**Calculation of electronic permittivity and elastic constant C44 for crystals of space group Fm-3m that contain fluorine**

The electronic permittivity and elastic constant C44 of 9 crystals of space group Fm-3m that contain fluorine were obtained from PBEsol calculations performed with VASP and are collected in the table.

```
crystal    electronic relative permittivity  C44 (GPa)
KSbF6                                   1.7          1
Cs2SnF6                                 2.1          6
Ag2SiF6                                 2.7          9
CaSiF6                                  1.8         12
K2NiF6                                  2.4         13
Cs2AlAgF6                               2.6         19
Cs2NaYF6                                2.3         20
Cs2NaInF6                               2.4         22
K2NaAlF6                                2.0         27
```

The highest elastic constant C44 in the table is found for K2NaAlF6 (27 GPa), and the lowest for KSbF6 (1 GPa). The electronic permittivity and the elastic constant C44 appear to be unrelated within this set. A mean elastic constant C44 of 23 GPa is obtained for the 3 crystals that contain sodium, compared with 10 GPa for the rest.